## Calculated bulk modulus, shear modulus, volume per atom and formation energy of crystals of space group C2/m

We look at 7 crystals of space group C2/m. The table gives their bulk modulus, shear modulus, volume per atom and formation energy. The values were calculated in MACE with MACE-MPA-0.

```
crystal     bulk modulus (GPa)  shear modulus (GPa)  volume per atom (Å³)  formation energy (eV/atom)
Zr4Ti3N7                250.80                127.2                11.162                     -1.7099
Zr4Hf2C3N3              240.15                145.9                12.535                     -1.2769
Al4Ni3                  150.55                 55.4                12.542                     -0.4957
Nb2Mo4N3                270.18                 69.9                12.722                     -0.4691
ZrNbCo4Si4              213.09                116.6                12.978                     -0.6903
NiRuMo                  226.60                 63.9                13.482                      0.0443
Ba2LaTaO6               123.77                 45.3                16.611                     -3.2537
```

Sort the crystals by volume per atom. The shear modulus then mostly falls. So a larger volume per atom tends to mean a lower shear modulus. The trend has exceptions. One is ZrNbCo4Si4. Its volume per atom is 12.978 Å³, above the 12.542 Å³ of Al4Ni3. But its shear modulus, 116.6 GPa, is higher than the 55.4 GPa of Al4Ni3. Zr4Hf2C3N3 and Al4Ni3 are almost alike in volume per atom, with 12.535 Å³ and 12.542 Å³. In shear modulus they are clearly apart, with 145.9 GPa and 55.4 GPa.